Computed band gaps of crystals of space group Pm that contain silver

The following table gives the band gaps of 6 crystals of space group Pm that contain silver. The values are results of LDA calculations carried out in VASP. No relaxation was performed at this stage. The structures had already been relaxed with PBE. Only the mean atomic mass is not a computed value. It is given by the formula of each crystal.

| crystal | mean atomic mass (u) | band gap (eV) |
|---|---|---|
| AlCuAg4 | 87.0 | 0.00 |
| Cs3KAg2BiSb | 123.0 | 0.76 |
| Cs2K2Ag2BiSb | 111.3 | 0.78 |
| AlCu4Ag | 64.8 | 0.00 |
| Ti2Al2Cu3Ag | 56.0 | 0.00 |
| CsK3Ag2BiSb | 99.6 | 0.74 |

For the 3 crystals that contain potassium, the mean band gap comes to 0.76 eV. The remaining crystals average 0.00 eV. Sorting the table by mean atomic mass shows the band gap increasing for the most part. An exception is Cs3KAg2BiSb: its mean atomic mass is higher than that of Cs2K2Ag2BiSb (123.0 u against 111.3 u), yet its band gap is smaller (0.76 eV against 0.78 eV).

The band gaps from LDA are usually lower than measured values.